Below are calculated values for 8 crystals that contain carbon. The table gives the formation energy, mean nearest-neighbour distance and density of states near the Fermi level, computed with LDA in VASP.

| crystal | structure | formation energy (eV/atom) | mean nearest-neighbour distance (Å) | DOS within 0.2 eV of the Fermi level (states/eV per atom) |
|---|---|---|---|---|
| Ti2NbC2N | I4mm | −1.247 | 2.1011 | 0.344 |
| TaNbCN | R3m | −1.050 | 2.1709 | 0.302 |
| Ta2C | P-31m | −0.598 | 2.1585 | 0.369 |
| ZrV2C3 | I4/mmm | −0.453 | 2.0416 | 0.551 |
| TiNbC2 | P6_3mc | −0.227 | 2.0706 | 0.477 |
| Mg2Co3Ni3C2 | P-4m2 | −0.187 | 2.0069 | 0.560 |
| Ta2GeSnC2 | P3m1 | 0.416 | 2.1601 | 0.553 |
| Si3Sn4C | Pmm2 | 0.441 | 2.4033 | 0.169 |

As a tendency, the density of states near the Fermi level is lower in crystals whose mean nearest-neighbour distance is larger. Ta2GeSnC2 and Ti2NbC2N go against this. Ta2GeSnC2 has a larger mean nearest-neighbour distance (2.1601 Å against 2.1011 Å), yet its density of states near the Fermi level is higher (0.553 states/eV per atom against 0.344 states/eV per atom). The largest mean nearest-neighbour distance belongs to Si3Sn4C, at 2.4033 Å. The smallest belongs to Mg2Co3Ni3C2, at 2.0069 Å.